Calculations with VASP 6.6.1 at the PBEsol level supply the maximum gap near the Fermi level, change in volume per atom and distance to the site's neighbours of the 12 point defects in crystals that contain germanium assembled in the table.

```
crystal     crystal structure                                            defect  max. gap near the Fermi level (eV)  change in volume (%)  mean distance to neighbours (Å)
MnGeO3                    R-3                        Au-doped, cell of 40 atoms                               0.858                  0.84                            2.439
SiGe                      R3m                                          6.67% Ga                               0.354                  0.36                            2.412
Si9Ge                   I-4m2                                          5.56% Ga                               0.255                  0.63                            2.394
Zr3SiGe2N8               Imm2                        Bi-doped, cell of 28 atoms                               0.629                  2.67                            2.335
In2Ge2O7                Fd-3m                        Sn-doped, cell of 44 atoms                               0.928                  0.81                            2.132
SiGe5N8                    Pm                                            10% Ce                               1.373                  4.42                            2.118
HfGeO4                   Cmmm  6.25% F, −0.8% biaxial strain in the (010) plane                               1.859                 -0.12                            2.084
HfSiGeSnO8               Imm2                        Sb-doped, cell of 48 atoms                               1.465                  0.83                            2.076
GeSnO4                   Cmmm                        Sb-doped, cell of 24 atoms                               0.389                  1.81                            2.041
Zr3GeO8                 I-42m                        Ta-doped, cell of 24 atoms                               3.586                 -0.64                            1.966
Si2GeSnO8                  Pm                                            25% Al                               2.327                  1.95                            1.907
SiGe2Sn3N8                 Pm                                           6.25% C                               0.454                  0.95                            1.834
```

The change in volume per atom spans the range from -0.64 % for Ta-doped Zr3GeO8 to 4.42 % for SiGe5N8 with 10% Ce. Knowing the change in volume per atom of a crystal in this set says little about its distance to the site's neighbours, since the two vary without any evident pattern. Averaged over the 3 crystals that contain nitrogen, the change in volume per atom is 2.68 %, while the other crystals average 0.72 %.